Table of electron affinity, surface energy relative to the bulk and H2 and minimum direct gap, calculated with r2SCAN in VASP, covering 6 films that contain silicon.

| crystal | crystal structure | film | electron affinity (eV) | surface energy against bulk and H2 (J/m²) | minimum direct gap (eV) |
|---|---|---|---|---|---|
| SiSn(10-10) | P-3m1 | 14.7 Å, H-capped | 3.7 | 0.28 | 0.849 |
| Si3Sn(110) | C2/m | 11.6 Å, H-capped | 3.6 | 0.25 | 2.086 |
| SiGe2(100) | Imma | 5.9 Å, H-capped | 3.0 | 0.26 | 1.744 |
| Si2Ge3Sn(010) | Imm2 | 6.1 Å, H-capped | 3.1 | 0.23 | 1.317 |
| SiGe(0001) | P-6m2 | 6.5 Å, H-capped | 3.4 | 0.27 | 1.540 |
| SiC(110) | zinc blende | 7.7 Å, H-capped | 2.8 | −0.04 | 2.586 |

There is a general tendency here for a larger minimum direct gap to go with a lower surface energy relative to the bulk and H2. Against the trend, SiGe2(100) has a surface energy relative to the bulk and H2 of 0.26 J/m², higher than the 0.23 J/m² of Si2Ge3Sn(010), even though its minimum direct gap of 1.744 eV is larger than the 1.317 eV of Si2Ge3Sn(010).

Range of minimum direct gap: from 0.849 eV for SiSn(10-10) up to 2.586 eV for SiC(110). Split by whether they contain tin: 3 crystals do, with a mean minimum direct gap of 1.417 eV, and the rest average 1.957 eV.